For 10 films that contain silicon, the surface energy, minimum direct gap and mean nearest-neighbour distance given here were calculated with r2SCAN, using the unnamed plane-wave code.

| crystal | crystal structure | film | surface energy (J/m²) | minimum direct gap (eV) | mean nearest-neighbour distance (Å) |
|---|---|---|---|---|---|
| Al2SiGeO7(010) | Cm | 11.8 Å | 1.895 | 3.8 | 1.706 |
| SiGeN2O(100) | P2_1 | 14.3 Å | 1.831 | 3.7 | 1.680 |
| HfSiO4(110) | I4_1/amd | 11.7 Å | 1.507 | 5.2 | 1.710 |
| SnSiO4(010) | Cmmm | 16.3 Å | 1.455 | 2.3 | 1.839 |
| Cd2SiO4(010) | Pbam | 9.7 Å | 1.453 | 1.1 | 1.905 |
| SiGeO4(010) | Cmmm | 12.3 Å | 1.229 | 3.2 | 1.788 |
| Mg4SiGe(101) | P4/mmm | 3.6 Å | 0.700 | 1.1 | 2.700 |
| CdAg2SiS4(100) | I-42m | 5.5 Å | 0.596 | 2.8 | 2.240 |
| Si2GeC(11-20) | P3m1 | 6.8 Å | 0.442 | 0.6 | 1.983 |
| Rb2SiI5Br(100) | I4mm | 3.9 Å | 0.113 | 1.4 | 2.849 |

The minimum direct gap and the mean nearest-neighbour distance tend to move in opposite directions: a larger minimum direct gap usually comes with a smaller mean nearest-neighbour distance. Not every pair follows the pattern. For Rb2SiI5Br(100) and Si2GeC(11-20), the minimum direct gaps are 1.4 eV and 0.6 eV, so Rb2SiI5Br(100) has the larger minimum direct gap, yet the mean nearest-neighbour distances are 2.849 Å and 1.983 Å, and the mean nearest-neighbour distance of Rb2SiI5Br(100) is the larger one. The tendency is broken again by HfSiO4(110) and SiGeN2O(100). With 5.2 eV, the minimum direct gap of HfSiO4(110) is larger than the 3.7 eV of SiGeN2O(100), whereas its mean nearest-neighbour distance is larger, at 1.710 Å compared with 1.680 Å. For the 6 crystals in the table that contain oxygen, the mean minimum direct gap comes to 3.2 eV. The remaining crystals have a mean of 1.5 eV.